## Computed net spin moment per atom and density of states near the Fermi level of films with (100) faces

All values in this table were calculated with LDA, using VASP. It covers the net spin moment per atom and density of states near the Fermi level of 11 films with (100) faces. All calculations used structures previously relaxed at the PBEsol level.

```
crystal,crystal structure,film,net moment per atom (μB),DOS within 0.2 eV of the Fermi level (states/eV per atom)
Fe2TeSe(100),Pmmn,7.8 Å,0.5,1.068
ThCo2As2(100),P4/nmm,8.3 Å,0.1,0.824
MgMnGe(100),P4/nmm,9.6 Å,0.7,0.721
FeNi(100),P4/nmm,7.3 Å,1.6,1.317
VPt3(100),I4/mmm,3.8 Å,0.0,1.463
La2Co2Se2O3(100),I4/mmm,6.0 Å,0.3,0.617
Co2C(100),Pnnm,10.8 Å,0.2,1.013
MnGaNi2(100),I4/mmm,7.5 Å,1.0,0.777
AlCoPt(100),I4mm,5.5 Å,0.5,1.057
VO2(100),rutile,11.3 Å,0.2,0.651
MnCoSi(100),Pnma,11.2 Å,1.1,0.918
```

The upper end of the net spin moment per atom range was 1.6 μB, for FeNi(100). The lower end was 0.0 μB, for VPt3(100). The net spin moment per atom and the density of states near the Fermi level appeared unrelated for this set. The mean net spin moment per atom was 0.9 μB among the 3 crystals that contain manganese and 0.4 μB among the rest.